This entry collects the maximum gap near the Fermi level, change in volume per atom and distance to the site's neighbours of 9 tungsten-doped crystals. All values come from r2SCAN calculations run in VASP.

```
crystal     crystal structure                     defect  max. gap near the Fermi level (eV)  change in volume (%)  mean distance to neighbours (Å)
BaNaHfNbO6              F-43m  W-doped, cell of 40 atoms                                2.65                  -0.5                           1.9511
Ba2TaBiO6                 R-3  W-doped, cell of 40 atoms                                1.82                  -0.3                           1.9869
BiVO4                I4_1/amd  W-doped, cell of 36 atoms                                2.71                   2.2                           1.7800
LiNbO2               P6_3/mmc  W-doped, cell of 32 atoms                                1.66                  -0.4                           2.1219
InN                  wurtzite  W-doped, cell of 36 atoms                                0.24                   1.1                           1.9096
TaNbO5                   P2/m  W-doped, cell of 28 atoms                                2.18                  -0.5                           1.9424
TiO2                     Pnma  W-doped, cell of 24 atoms                                2.47                   1.5                           1.9904
LiBiO3                    R3c  W-doped, cell of 40 atoms                                1.15                  -0.3                           1.9466
In2O3                    R-3c  W-doped, cell of 30 atoms                                1.23                   2.3                           1.9888
```

Whatever the distance to the site's neighbours, the maximum gap near the Fermi level varies without any evident dependence on it in this set.